The following table reports calculated mean nearest-neighbour distance and maximum atomic spin moment for 18 crystals that contain nickel, obtained with PBEsol in VASP. The mean atomic mass is determined by the composition and is therefore not an outcome of the calculations.

<table>
<tr><th>crystal</th><th>structure</th><th>mean nearest-neighbour distance (Å)</th><th>mean atomic mass (u)</th><th>max. spin moment of an atom (μB)</th></tr>
<tr><td>K4NiPt</td><td>R-3m</td><td>3.2350</td><td>68.36</td><td>0.120</td></tr>
<tr><td>ErY3Ni4Sb4</td><td>P-43m</td><td>2.7146</td><td>96.32</td><td>2.626</td></tr>
<tr><td>Co2NiPt12</td><td>I4/m</td><td>2.6876</td><td>167.83</td><td>1.961</td></tr>
<tr><td>MnNi2Pt3</td><td>P2/m</td><td>2.6045</td><td>126.26</td><td>3.322</td></tr>
<tr><td>Ni8Pd3Pt</td><td>C2/m</td><td>2.5324</td><td>81.99</td><td>0.742</td></tr>
<tr><td>Ni2CuAg</td><td>F-43m</td><td>2.5124</td><td>72.20</td><td>0.216</td></tr>
<tr><td>FeCo2Ni4Pt</td><td>P-4m2</td><td>2.4678</td><td>75.45</td><td>2.673</td></tr>
<tr><td>MnNi2Mo</td><td>Pmmm</td><td>2.4621</td><td>67.07</td><td>2.308</td></tr>
<tr><td>FeNi3</td><td>C2/m</td><td>2.4576</td><td>57.98</td><td>2.611</td></tr>
<tr><td>CoNi6Cu</td><td>P4/mmm</td><td>2.4418</td><td>59.33</td><td>1.730</td></tr>
<tr><td>Mn3Co4Ni5</td><td>Pmm2</td><td>2.4374</td><td>57.83</td><td>2.592</td></tr>
<tr><td>Co6NiCu</td><td>Pm</td><td>2.4275</td><td>59.48</td><td>1.617</td></tr>
<tr><td>ZrHfCoNi3Si4</td><td>P2</td><td>2.3597</td><td>61.71</td><td>0.508</td></tr>
<tr><td>CrNiP</td><td>P-62m</td><td>2.2885</td><td>47.22</td><td>0.724</td></tr>
<tr><td>FeCo3Ni4B4</td><td>Amm2</td><td>2.0914</td><td>42.55</td><td>1.909</td></tr>
<tr><td>Cr2NiO4</td><td>spinel</td><td>1.9500</td><td>32.38</td><td>2.635</td></tr>
<tr><td>Mn2Ni2N</td><td>Cmmm</td><td>1.9005</td><td>48.25</td><td>2.558</td></tr>
<tr><td>CrNiO4</td><td>Cmcm</td><td>1.7026</td><td>29.11</td><td>1.381</td></tr>
</table>

The maximum atomic spin moment ranges from 0.120 μB for K4NiPt to 3.322 μB for MnNi2Pt3. We find no evident connection between the mean atomic mass and the maximum atomic spin moment for this set of crystals. Averaged over the 4 crystals that contain manganese, the maximum atomic spin moment is 2.695 μB, against 1.532 μB for the others. The mean atomic mass of K4NiPt (68.36 u) is close to that of MnNi2Mo (67.07 u), while the maximum atomic spin moment of K4NiPt (0.120 μB) departs clearly from that of MnNi2Mo (2.308 μB).